Using PySCF 2.15.1 with PBE, we calculated the density of states near the Fermi level, work function and surface energy for 7 films with (100) faces. The table shows what came out.

| crystal | crystal structure | film | DOS within 0.2 eV of the Fermi level (states/eV per atom) | work function (eV) | surface energy (J/m²) |
|---|---|---|---|---|---|
| AgTe2Se(100) | I4/mmm | 5.8 Å | 0.375 | 4.143 | 0.287 |
| LaAu2Si2(100) | I4/mmm | 6.6 Å | 0.517 | 4.151 | 1.071 |
| Pd2SiGe(100) | Pmn2_1 | 3.5 Å | 0.391 | 4.677 | 1.014 |
| Ag(100) | C2/m | 10.3 Å | 0.271 | 4.225 | 0.908 |
| TiPt(100) | Pmma | 6.9 Å | 1.197 | 4.007 | 1.908 |
| Sn(100) | I4_1/amd | 5.9 Å | 0.578 | 3.932 | 0.346 |
| WMo(100) | Cmmm | 9.5 Å | 1.009 | 3.771 | 3.649 |

- The largest work function belongs to Pd2SiGe(100) (4.677 eV). The smallest work function belongs to WMo(100) (3.771 eV).
- Crystals with a higher density of states near the Fermi level mostly have a smaller work function.
- The tendency does not hold everywhere. Compare LaAu2Si2(100) and AgTe2Se(100): the density of states near the Fermi level is 0.517 states/eV per atom for LaAu2Si2(100) and 0.375 states/eV per atom for AgTe2Se(100), while the work function is 4.151 eV for LaAu2Si2(100) and 4.143 eV for AgTe2Se(100), so the work function of LaAu2Si2(100) is larger.